For 6 sheets that contain germanium, the ionisation energy, mean nearest-neighbour distance and effective electron mass listed here were calculated with PBE+D3(BJ), using GPAW.

```
crystal           form  ionisation energy (eV)  mean nearest-neighbour distance (Å)  electron mass (mₑ)
GeSn3Se8  single layer                   5.811                                2.659                0.37
GeSn2Se6      2 layers                   5.801                                2.618                0.29
GeAsSe        2 layers                   5.574                                2.412                0.48
GeP           2 layers                   4.910                                2.360                0.33
GeS2          2 layers                   5.630                                2.253                0.26
Ge2CO2        4 layers                   7.565                                1.854                0.28
```

The mean nearest-neighbour distance ranges from 1.854 Å for Ge2CO2 to 2.659 Å for GeSn3Se8. As a rule, the effective electron mass tends to be larger where the mean nearest-neighbour distance is larger. For GeSn3Se8, the mean nearest-neighbour distance of 2.659 Å exceeds the 2.412 Å of GeAsSe, yet its effective electron mass is smaller, 0.37 mₑ against 0.48 mₑ, contrary to the trend.